Table of estimated Vickers hardness, maximum zone-centre phonon frequency without LO shift and Debye temperature for crystals that contain aluminium

Table lists 10 crystals that contain aluminium with estimated Vickers hardness, maximum zone-centre phonon frequency without LO shift and Debye temperature, calculated with PET-OMAD-S+D3(BJ) in UPET.

| crystal | structure | estimated Vickers hardness (GPa) | max. phonon at Γ, no LO shift (cm⁻¹) | elastic Debye temperature (K) |
|---|---|---|---|---|
| Al4GaInN6 | Cm | 14 | 772.24 | 667.2 |
| Al5InP6 | P3m1 | 6 | 477.98 | 446.3 |
| Al2GaIn3Sb6 | Cm | 4 | 315.02 | 221.4 |
| Al5As2P3 | R3m | 6 | 467.21 | 436.4 |
| Al5In2As6P | Cm | 5 | 418.27 | 320.7 |
| Al4As3P | Amm2 | 6 | 411.63 | 389.1 |
| Al2B2AsP3 | Amm2 | 9 | 661.94 | 557.0 |
| Al2In4B2Sb3As5 | Pm | 4 | 578.63 | 264.0 |
| GaAlSb2 | I-42d | 4 | 328.94 | 258.1 |
| Al4Ga2AsP5 | Cm | 6 | 450.88 | 437.2 |

Range of maximum zone-centre phonon frequency without LO shift: from 315.02 cm⁻¹ for Al2GaIn3Sb6 to 772.24 cm⁻¹ for Al4GaInN6. Where the Debye temperature is higher, the maximum zone-centre phonon frequency without LO shift is mostly higher too. Counterexample: Debye temperature of Al4Ga2AsP5 is higher than that of Al2In4B2Sb3As5 (437.2 K, 264.0 K), yet the maximum zone-centre phonon frequency without LO shift of Al4Ga2AsP5 is lower (450.88 cm⁻¹, 578.63 cm⁻¹).